# Crystals that contain lithium: volume per atom and density

For 7 crystals that contain lithium, I ran revPBE calculations in VASP and collected the volume per atom and density in the table below. Unlike the other columns, the mean atomic mass comes from the formula, not from the calculations.

| crystal | structure | volume per atom (Å³) | density (g/cm³) | mean atomic mass (u) |
|---|---|---|---|---|
| LiHg | CsCl type | 19.76 | 8.72 | 103.77 |
| LiTaO3 | R3c | 11.08 | 7.07 | 47.18 |
| Li2RuN2 | P-3m1 | 9.15 | 5.19 | 28.59 |
| LiBr | rock salt | 22.21 | 3.25 | 43.42 |
| Li2FeS2 | P-3m1 | 15.71 | 2.83 | 26.77 |
| Li2Se | antifluorite | 18.68 | 2.75 | 30.95 |
| LiCl | rock salt | 18.05 | 1.95 | 21.20 |

There is a tendency for the mean atomic mass to be higher where the density is higher. Li2RuN2 and LiBr go against this: the density of Li2RuN2 is higher (5.19 g/cm³ against 3.25 g/cm³), yet its mean atomic mass is lower (28.59 u against 43.42 u).

The volume per atom explains why LiBr ends up less dense than Li2RuN2 despite its heavier atoms: 22.21 Å³ versus 9.15 Å³. With density equal to mean atomic mass over volume per atom, the larger volume decides the comparison. The density ranges from 1.95 g/cm³ for LiCl up to 8.72 g/cm³ for LiHg.